## Crystals that contain cadmium: transverse speed of sound, maximum zone-centre phonon frequency without LO shift, formation energy and shear modulus

This screening covers 19 crystals that contain cadmium. For each crystal, the transverse speed of sound, maximum zone-centre phonon frequency without LO shift, formation energy and shear modulus were computed at the PET-OMAD-S level using UPET 0.3.1.

```
crystal             transverse speed of sound (km/s)  max. phonon at Γ, no LO shift (cm⁻¹)  formation energy (eV/atom)  shear modulus (GPa)
Cd2SiGeN4 (P2_1)                               3.488                                 892.4                      −0.394                77.58
Al2CdS4 (I-4)                                  2.681                                 440.7                      −0.973                22.74
Mg4CdS5 (R3m)                                  2.493                                 396.8                      −1.262                16.82
MgZnCd2S4 (P3m1)                               2.194                                 374.6                      −0.859                19.43
Zn3Cd2SeS4 (R3m)                               2.260                                 338.5                      −0.699                24.25
Zn2CdHgS4 (P3m1)                               2.050                                 333.5                      −0.587                22.36
TiZnCdSe4 (I-4)                                1.583                                 328.4                      −0.679                12.73
NaCdP (P6_3mc)                                 2.252                                 271.5                      −0.245                18.67
CdHg2Se2S (Cmc2_1)                             1.392                                 268.7                      −0.326                13.79
CdS (NiAs type)                                1.621                                 263.0                      −0.501                15.74
Mg2Cd2HgTe5 (R3m)                              1.398                                 262.8                      −0.505                10.64
Mg3Cd5Te8 (Cm)                                 1.504                                 257.8                      −0.544                11.47
CdPb3S4 (R-3m)                                 1.779                                 234.9                      −0.542                23.52
Cd3PbS4 (Pm-3m)                                2.176                                 229.2                      −0.498                31.25
Zn3Cd5Te8 (Cm)                                 1.705                                 182.6                      −0.379                16.89
Cd2Hg2Te3Se (R3m)                              1.352                                 178.0                      −0.271                12.53
Cd2HgTe2Se (P3m1)                              1.462                                 164.8                      −0.333                13.91
BaCd2As2 (P-3m1)                               2.023                                 161.3                      −0.624                25.99
CdSnTeSe (P4/mmm)                              1.897                                 145.9                      −0.327                24.61
```

There is a tendency for transverse speed of sound and shear modulus to move in the same direction. Crystals with a higher transverse speed of sound mostly show a higher shear modulus. The trend does not hold for Mg4CdS5 and CdSnTeSe. Mg4CdS5 has a higher transverse speed of sound than CdSnTeSe (2.493 km/s and 1.897 km/s). Its shear modulus of 16.82 GPa is still lower than the 24.61 GPa of CdSnTeSe. Of all crystals listed, Cd2SiGeN4 has the highest shear modulus (77.58 GPa). Mg2Cd2HgTe5 has the lowest shear modulus (10.64 GPa).